## Niobium vacancies: density of states near the Fermi level, outward shift of the neighbours, maximum shift of a host atom and defect formation energy

Below are 7 niobium vacancies with their density of states near the Fermi level, outward shift of the neighbours, maximum shift of a host atom and defect formation energy, all calculated with r2SCAN using the unnamed plane-wave code.

\begin{tabular}{lrrrrrr}
\hline
crystal & crystal structure & defect & DOS within 0.4 eV of the Fermi level (states/eV per atom) & mean outward shift of neighbours (Å) & max. shift of a host atom (Å) & defect formation energy (eV) \\
\hline
Nb2CN & Pmm2 & Nb vacancy (next to 4 C and 2 N), cell of 31 atoms & 0.42 & 0.16 & 0.201 & 4.385 \\
Ta2NbN3 & P3 & Nb vacancy (6-fold site), cell of 35 atoms & 0.19 & 0.06 & 0.109 & 4.009 \\
TaNbC2 & R-3m & Nb vacancy, cell of 27 atoms & 0.26 & 0.04 & 0.114 & 3.869 \\
TiNbCN & R3m & Nb vacancy, cell of 27 atoms & 0.27 & 0.05 & 0.145 & 3.191 \\
HfNbCN & R3m & Nb vacancy, cell of 27 atoms & 0.24 & 0.08 & 0.132 & 3.053 \\
Nb5W2 & I4/mmm & Nb vacancy (site 1 of 3), cell of 34 atoms & 0.94 & -0.09 & 0.088 & 2.982 \\
NbAl6W & P4/mmm & Nb vacancy, cell of 31 atoms & 0.34 & -0.05 & 0.135 & 2.477 \\
\hline
\end{tabular}

Crystals with a larger outward shift of the neighbours mostly have a higher defect formation energy. The Nb vacancy in HfNbCN breaks this tendency: its outward shift of the neighbours is larger than that of the Nb vacancy in TaNbC2 (0.08 Å against 0.04 Å), yet its defect formation energy is lower (3.053 eV against 3.869 eV). The Nb vacancy in Nb2CN has the highest defect formation energy in the table, 4.385 eV. The Nb vacancy in NbAl6W has the lowest defect formation energy, 2.477 eV.